I ran MACE-MPA-0 calculations in MACE 0.3.16 for 8 crystals of space group P-62m that contain germanium, and the table collects their elastic constant C13, Young's modulus, minimum optical phonon frequency and lattice parameter a.

| crystal | C13 (GPa) | Young's modulus (GPa) | min. optical phonon at Γ (cm⁻¹) | a (Å) |
|---|---|---|---|---|
| Pd6Si2Ge | 152 | 118.0 | 27.6 | 6.56 |
| PdWGe | 238 | 181.7 | 58.4 | 6.43 |
| TiVGe | 117 | 180.3 | 100.8 | 6.89 |
| Ti3Ni3Si2Ge | 132 | 185.0 | 117.4 | 6.12 |
| Ti3Ir3Si2Ge | 164 | 197.2 | 77.3 | 6.41 |
| ZrTiGe | 100 | 199.1 | 120.0 | 7.07 |
| Ti3Co3SiGe2 | 163 | 188.7 | 80.9 | 6.21 |
| Ru6Si2Ge | 199 | 234.0 | 56.3 | 6.09 |

Where the elastic constant C13 is higher, the minimum optical phonon frequency is usually lower. One case against the trend: for PdWGe the elastic constant C13 is 238 GPa and the minimum optical phonon frequency is 58.4 cm⁻¹, for Pd6Si2Ge the elastic constant C13 is 152 GPa and the minimum optical phonon frequency is 27.6 cm⁻¹. The higher elastic constant C13 here comes with the higher minimum optical phonon frequency.